Calculated maximum zone-centre phonon frequency without LO shift and lattice parameter a for crystals of the ReO3 type

The table lists the maximum zone-centre phonon frequency without LO shift and lattice parameter a of 14 crystals of the ReO3 type, calculated with PBEsol in VASP 6.6.1.

| crystal | max. phonon at Γ, no LO shift (cm⁻¹) | a (Å) |
|---|---|---|
| AlF3 | 660 | 3.608 |
| Au3N | 455 | 4.240 |
| ScF3 | 456 | 4.026 |
| LuF3 | 434 | 4.266 |
| YF3 | 426 | 4.331 |
| Na3N | 382 | 4.705 |
| Li3N | 685 | 3.856 |
| ReO3 | 719 | 3.768 |
| MoO3 | 538 | 3.789 |
| WSe3 | 246 | 4.889 |
| WO3 | 582 | 3.808 |
| OsO3 | 766 | 3.746 |
| InF3 | 542 | 4.145 |
| Cu3N | 675 | 3.770 |

- WSe3 has the largest lattice parameter a, 4.889 Å, while AlF3 has the smallest, 3.608 Å.
- In most pairs, the crystal with the larger lattice parameter a has the lower maximum zone-centre phonon frequency without LO shift.
- The tendency fails for Li3N and AlF3. Although Li3N has the larger lattice parameter a, 3.856 Å against 3.608 Å, its maximum zone-centre phonon frequency without LO shift of 685 cm⁻¹ is higher than the 660 cm⁻¹ of AlF3.
- Of the crystals listed, 4 contain oxygen. Their mean lattice parameter a is 3.778 Å, while that of the others is 4.184 Å.